The table below gives the band gaps of 10 crystals with the rock-salt structure, calculated with HSE03 in VASP. Prior to these calculations, all structures had been relaxed using PBEsol. The column for mean atomic mass follows from each formula alone and is independent of the calculations.

| crystal | band gap (eV) | mean atomic mass (u) |
|---|---|---|
| HfN | 0.000 | 96.25 |
| TaN | 0.000 | 97.48 |
| KH | 4.256 | 20.05 |
| LiH | 3.765 | 3.97 |
| CsH | 2.926 | 66.96 |
| BaS | 2.875 | 84.70 |
| RbH | 3.627 | 43.24 |
| PtSe | 0.000 | 137.03 |
| NaH | 4.629 | 12.00 |
| TiO | 0.000 | 31.93 |

Descending one group of the periodic table, as in the series LiH 3.765 eV, NaH 4.629 eV, KH 4.256 eV, RbH 3.627 eV, CsH 2.926 eV, the band gap changes direction along the way. On balance, a larger band gap goes with a lower mean atomic mass in this set.

An exception is BaS compared with TiO: although the band gap of BaS is larger (2.875 eV against 0.000 eV), its mean atomic mass is higher (84.70 u against 31.93 u). The 5 crystals that contain hydrogen have a mean band gap of 3.841 eV, against 0.575 eV for the rest.